Computed outward shift of the neighbours, defect formation energy, maximum shift of a host atom and density of states near the Fermi level for point defects in crystals that contain tungsten

Here we collect the outward shift of the neighbours, defect formation energy, maximum shift of a host atom and density of states near the Fermi level of 18 point defects in crystals that contain tungsten. Every value was calculated with PBEsol, using VASP 6.6.1.

| crystal | crystal structure | defect | mean outward shift of neighbours (Å) | defect formation energy (eV) | max. shift of a host atom (Å) | DOS within 0.4 eV of the Fermi level (states/eV per atom) |
|---|---|---|---|---|---|---|
| WSiC2 | R3m | C-on-Si antisite, cell of 28 atoms | -0.275 | 2.9 | 0.346 | 0.38 |
| Ti2NbWO8 | Cmmm | O vacancy (next to 1 Nb, 1 Ti and 1 W), cell of 23 atoms | -0.091 | 5.4 | 0.191 | 0.41 |
| ZrWN2 | P-6m2 | N vacancy (next to 2 W and 3 Zr), cell of 31 atoms | -0.072 | 1.8 | 0.161 | 0.37 |
| TaNbW2 | Pmmm | Nb vacancy, cell of 31 atoms | -0.071 | 3.9 | 0.098 | 0.72 |
| W2Si3Ge | Pm | W vacancy (next to 1 Ge and 9 Si), cell of 23 atoms | -0.059 | 3.0 | 0.125 | 0.14 |
| WSiGe | Cmmm | W vacancy (next to 4 Ge and 6 Si), cell of 35 atoms | -0.052 | 2.4 | 0.104 | 0.17 |
| WMoSi4 | Cmme | W vacancy, cell of 35 atoms | -0.043 | 3.4 | 0.080 | 0.13 |
| WSi2 | I4/mmm | Si vacancy, −3.6% biaxial strain in the (001) plane, cell of 26 atoms | -0.029 | 1.4 | 0.141 | 0.30 |
| W | bcc | W vacancy, cell of 31 atoms | -0.025 | 3.5 | 0.025 | 0.47 |
| WMo3Si8 | C2/m | Si vacancy (site 2 of 4), cell of 35 atoms | -0.021 | 3.2 | 0.106 | 0.32 |
| W2MoN3 | P-6m2 | W-on-Mo antisite, cell of 24 atoms | -0.016 | 0.5 | 0.098 | 0.47 |
| Nb2W2C3 | I4/mmm | C vacancy (next to 4 Nb and 2 W), cell of 34 atoms | -0.016 | 0.5 | 0.153 | 0.47 |
| TiAlWC | P-6m2 | Al vacancy (next to 6 Al and 6 W), cell of 31 atoms | -0.011 | 2.3 | 0.047 | 0.45 |
| WMoN2 | P-6m2 | N vacancy (next to 6 Mo), cell of 31 atoms | -0.011 | 0.6 | 0.105 | 0.47 |
| W4MoSi10 | Immm | Mo-on-W antisite (site 1 of 2), cell of 30 atoms | -0.003 | -0.5 | 0.004 | 0.12 |
| TaWMoP3 | Amm2 | W-on-Mo antisite, cell of 30 atoms | 0.002 | 0.5 | 0.004 | 0.41 |
| NbW4 | I4/mmm | Nb-on-W antisite (next to 4 Nb and 4 W), cell of 25 atoms | 0.011 | 0.2 | 0.012 | 0.43 |
| TiWN | P3m1 | W vacancy, cell of 26 atoms | 0.028 | 2.1 | 0.064 | 0.45 |

If you sort the crystals by outward shift of the neighbours, the defect formation energy generally falls as you go, if not at every single step. The W vacancy in W goes against this: its outward shift of the neighbours is larger than that of the N vacancy in ZrWN2 (-0.025 Å against -0.072 Å), yet its defect formation energy is higher (3.5 eV against 1.8 eV). The W vacancy in TiWN and the W-on-Mo antisite in W2MoN3 also go against the trend: the W vacancy in TiWN has the larger outward shift of the neighbours (0.028 Å against -0.016 Å), yet its defect formation energy of 2.1 eV is higher than the 0.5 eV of the W-on-Mo antisite in W2MoN3. On average, the defect formation energy is 3.3 eV for the 3 crystals that contain titanium and 1.8 eV for the rest. The defect formation energy ranges from -0.5 eV for the Mo-on-W antisite in W4MoSi10 up to 5.4 eV for the O vacancy in Ti2NbWO8.

The defects are neutral, and their energies are given for atoms exchanged with the pure elements.